Volume per atom and elastic constant C44 of crystals that contain aluminium

The volume per atom and elastic constant C44 of 11 crystals that contain aluminium were calculated with PBEsol, using Quantum ESPRESSO 7.5, and are given in the table.

| crystal | volume per atom (Å³) | C44 (GPa) |
|---|---|---|
| GaAlSb2 (P3m1) | 28.749 | 23.15 |
| AlInCu2O4 (P-3m1) | 11.676 | 25.48 |
| ZnAlAsSe (R3m) | 22.589 | 29.99 |
| Al2GeSe (I-42d) | 23.600 | 39.65 |
| AlCl3 (R-3c) | 19.994 | 41.93 |
| MgAl2S4 (spinel) | 18.691 | 54.82 |
| Sc2AlGaN4 (P3m1) | 12.485 | 57.58 |
| AlB3AsP3 (P3m1) | 14.033 | 72.90 |
| Cr3AlN (Pm-3m) | 10.819 | 89.63 |
| Al2CuIr (P4/mmm) | 13.112 | 118.78 |
| ScAl3C3 (P6_3/mmc) | 11.488 | 151.51 |

ScAl3C3 has the highest elastic constant C44 at 151.51 GPa. GaAlSb2 has the lowest elastic constant C44 at 23.15 GPa. A larger volume per atom generally goes with a lower elastic constant C44 here, though not in every case. MgAl2S4 and AlInCu2O4 go against this: MgAl2S4 has the larger volume per atom (18.691 Å³ against 11.676 Å³) but the higher elastic constant C44 (54.82 GPa against 25.48 GPa). Similar volume per atom, different elastic constant C44: AlInCu2O4 at 11.676 Å³ and 25.48 GPa, ScAl3C3 at 11.488 Å³ and 151.51 GPa. Some of these crystals exist only on paper, and calculations of this kind do not show which ones can be made.